The following table covers 8 crystals that contain sulfur and gives their band gaps as calculated with LAK in VASP. The crystal structures come from an earlier relaxation with r2SCAN. We take the mean atomic mass from the formula. It is not a calculation result.

| crystal | band gap (eV) | mean atomic mass (u) |
|---|---|---|
| CoS2 (Pa-3) | 0.00 | 41 |
| Zn2CdHg3S6 (P3m1) | 0.89 | 86 |
| SnPb4Se3S2 (R-3m) | 0.72 | 125 |
| HfTiS2 (Imm2) | 0.00 | 73 |
| GaInTeS (Fmmm) | 0.37 | 86 |
| SrAgSBr (P4/nmm) | 1.62 | 77 |
| ZrTiS4 (R-3m) | 0.00 | 45 |
| GeSeS (P4/mbm) | 0.00 | 61 |

Crystals with a larger band gap mostly have a higher mean atomic mass as well. Compare SrAgSBr and SnPb4Se3S2. The band gap of SrAgSBr is larger, 1.62 eV against 0.72 eV, yet its mean atomic mass of 77 u is lower than the 125 u of SnPb4Se3S2.